### Calculated band gap, ionisation energy and electron affinity of films that contain oxygen

Listed below are 10 films that contain oxygen and their band gap, ionisation energy and electron affinity, each computed in VASP 6.6.1 with PBE. Prior to these calculations, the structures had been relaxed using PBEsol.

| crystal | crystal structure | film | band gap (eV) | ionisation energy (eV) | electron affinity (eV) |
|---|---|---|---|---|---|
| SiGeO4(110) | C222_1 | 10.0 Å | 3.8 | 8.053 | 4.261 |
| Mg2As2O7(110) | C2/m | 15.3 Å | 3.4 | 7.591 | 4.141 |
| MgTiO3(11-20) | R-3 | 10.1 Å | 3.0 | 6.841 | 3.891 |
| Al2O3(11-20) | R-3c | 9.5 Å | 3.3 | 6.934 | 3.636 |
| Bi2TeO2(101) | I4/mmm | 3.8 Å | 1.0 | 4.569 | 3.579 |
| Bi4PClO4(010) | C2/m | 3.8 Å | 1.0 | 4.287 | 3.274 |
| MgSiO3(100) | C2/m | 10.3 Å | 3.2 | 6.461 | 3.258 |
| ScTaO4(001) | C2/m | 19.5 Å | 3.4 | 6.674 | 3.225 |
| ZrHfO4(001) | P2_1/c | 5.4 Å | 3.6 | 6.720 | 3.136 |
| CsRbO2(100) | Imm2 | 8.4 Å | 0.9 | 1.894 | 0.988 |

The electron affinities range from 0.988 eV for CsRbO2(100) to 4.261 eV for SiGeO4(110). A broad positive relation between ionisation energy and electron affinity is observed: a higher ionisation energy mostly goes with a larger electron affinity. This does not hold for ZrHfO4(001) compared with Bi2TeO2(101). With a higher ionisation energy, 6.720 eV versus 4.569 eV, ZrHfO4(001) nonetheless has a smaller electron affinity, 3.136 eV versus 3.579 eV.